What follows is a table of 7 crystals that contain bismuth with their lattice thermal conductivity at 300 K and maximum zone-centre phonon frequency without LO shift. None of the values is measured. All were calculated at the PBEsol level using VASP 6.6.1.

<table>
<tr><th>crystal</th><th>structure</th><th>lattice thermal conductivity at 300 K (W/(m K))</th><th>max. phonon at Γ, no LO shift (cm⁻¹)</th></tr>
<tr><td>Ga2InBi2As</td><td>I-4m2</td><td>2.48</td><td>212.95</td></tr>
<tr><td>ZrCoBi</td><td>half-Heusler</td><td>17.36</td><td>222.58</td></tr>
<tr><td>CaMg2Bi2</td><td>P-3m1</td><td>3.83</td><td>233.62</td></tr>
<tr><td>BaLiBi</td><td>P-6m2</td><td>3.03</td><td>333.99</td></tr>
<tr><td>SrBi2O6</td><td>P-31m</td><td>5.05</td><td>558.56</td></tr>
<tr><td>B3BiAs2</td><td>P3m1</td><td>146.67</td><td>688.69</td></tr>
<tr><td>BiVO4</td><td>I4_1/amd</td><td>2.39</td><td>861.57</td></tr>
</table>

Knowing the maximum zone-centre phonon frequency without LO shift of a crystal in this table tells us little about its lattice thermal conductivity at 300 K. The maximum zone-centre phonon frequency without LO shift spans from 212.95 cm⁻¹ for Ga2InBi2As up to 861.57 cm⁻¹ for BiVO4.